### Calculated density, mean nearest-neighbour distance and band gap for crystals of space group Imm2

Below you find the density, mean nearest-neighbour distance and band gap for 13 crystals of space group Imm2. The numbers are calculated values. We used r2SCAN+rVV10 in VASP.

| crystal | density (g/cm³) | mean nearest-neighbour distance (Å) | band gap (eV) |
|---|---|---|---|
| HfSi4Ge2C3 | 5.4 | 2.0124 | 0.000 |
| Ga2InSbP2 | 5.0 | 2.4362 | 0.410 |
| SiGe3 | 4.7 | 2.3946 | 0.311 |
| Al2GaP3 | 3.0 | 2.3617 | 1.852 |
| W3MoTe8 | 8.9 | 2.7254 | 0.949 |
| AlGa2As2N | 5.1 | 2.2113 | 0.000 |
| AlGa2P2N | 4.1 | 2.1583 | 0.729 |
| VMo3Se8 | 6.5 | 2.5100 | 0.000 |
| SiGe8C | 5.1 | 2.3316 | 0.000 |
| WMo3N2 | 11.5 | 2.1095 | 0.000 |
| Al2GaSb3 | 4.7 | 2.6577 | 1.037 |
| Al2GaBi3 | 6.5 | 2.7381 | 0.000 |
| Al2GaAs3 | 4.3 | 2.4505 | 1.715 |

Here is a group series: Al2GaP3 1.852 eV, Al2GaAs3 1.715 eV, Al2GaSb3 1.037 eV, Al2GaBi3 0.000 eV. Only one element is swapped, each time for the next one down. The band gap decreases at each step. Compare the band gap with the density. On the whole, a larger band gap comes with a lower density. Take W3MoTe8 and AlGa2As2N. The band gap of W3MoTe8 is larger, 0.949 eV against 0.000 eV. But its density is higher, 8.9 g/cm³ against 5.1 g/cm³.